## Comparing crystals of two elements by minimum direct gap and volume per atom

The table below lists the minimum direct gap and volume per atom of 11 crystals of two elements. All values were calculated with MS-B86bl in VASP.

| crystal | minimum direct gap (eV) | volume per atom (Å³) |
|---|---|---|
| BeO (zinc blende) | 7.85 | 7.032 |
| BeO (P4_2/mnm) | 7.58 | 7.318 |
| GeN2 (Pa-3) | 3.14 | 8.633 |
| HfO2 (Pnma) | 3.69 | 9.916 |
| HfO2 (P4_2/nmc) | 5.07 | 11.158 |
| ZnO (P4_2/mnm) | 0.89 | 12.834 |
| WO3 (ReO3 type) | 1.74 | 13.992 |
| CaSe (CsCl type) | 1.26 | 24.892 |
| CdS (wurtzite) | 1.51 | 26.055 |
| CdBr2 (fluorite) | 1.55 | 28.992 |
| BaSe (CsCl type) | 1.86 | 32.169 |

Looking at the volume per atom column, BaSe comes out on top with 32.169 Å³ and BeO (zinc blende) at the bottom with 7.032 Å³. The minimum direct gap mostly runs against the volume per atom, so that a larger volume per atom tends to come with a smaller minimum direct gap. This does not hold for BaSe and ZnO. Although BaSe has the larger volume per atom of the two (32.169 Å³ against 12.834 Å³), its minimum direct gap is larger, at 1.86 eV against 0.89 eV. If only the 6 crystals that contain oxygen are considered, the mean volume per atom is 10.375 Å³. The remaining crystals give a mean of 24.148 Å³.